## Crystals of three elements: band gap and effective electron mass

The numbers below are calculated, not measured: band gap and effective electron mass for 10 crystals of three elements, obtained with LDA in FLEUR MaX-R8.1. Before these calculations, the structures had been relaxed with a different method, PBE+D3(BJ).

| crystal | structure | band gap (eV) | electron mass (mₑ) |
|---|---|---|---|
| HfIN | R-3m | 0.8 | 1.0 |
| CdPbI4 | R-3m | 1.7 | 0.4 |
| HgPbI4 | R-3m | 1.1 | 0.4 |
| Mg2AsI | R3m | 0.6 | 0.1 |
| AlGaO3 | R3m | 1.9 | 0.3 |
| WMoO4 | P-6m2 | 0.4 | 0.6 |
| ZnSiN2 | R3m | 0.8 | 0.2 |
| Mg3PbO4 | I4mm | 2.5 | 0.8 |
| CaZnCl4 | P2/m | 3.5 | 0.4 |
| CaCdCl4 | C2/m | 3.5 | 0.4 |

There is no clear trend linking effective electron mass and band gap among the entries here. One thing to watch: band gaps from LDA usually fall short of measured ones.